Calculated elastic constant C44, Young's modulus, lattice parameter a and bulk modulus of crystals with the fcc structure

We consider 7 crystals with the fcc structure. For each of them, elastic constant C44, Young's modulus, lattice parameter a and bulk modulus were calculated with rSCAN, using VASP 6.6.1.

| crystal | C44 (GPa) | Young's modulus (GPa) | a (Å) | bulk modulus (GPa) |
|---|---|---|---|---|
| Au | 30.1 | 60.3 | 4.125 | 156 |
| Ag | 47.1 | 84.4 | 4.099 | 106 |
| Pd | 65.6 | 118.5 | 3.906 | 189 |
| Re | 219.9 | 480.3 | 3.892 | 395 |
| Ir | 273.3 | 583.5 | 3.853 | 376 |
| Rh | 197.5 | 410.1 | 3.802 | 283 |
| Ru | 253.9 | 484.4 | 3.787 | 333 |

There is a general trend between the Young's modulus and the bulk modulus. It is not strict, but a higher Young's modulus mostly means a higher bulk modulus. An exception to the trend: Ag has a higher Young's modulus than Au (84.4 GPa against 60.3 GPa), but a lower bulk modulus (106 GPa against 156 GPa). For Re the bulk modulus is 395 GPa, the highest value in the table. For Ag it is 106 GPa, the lowest value.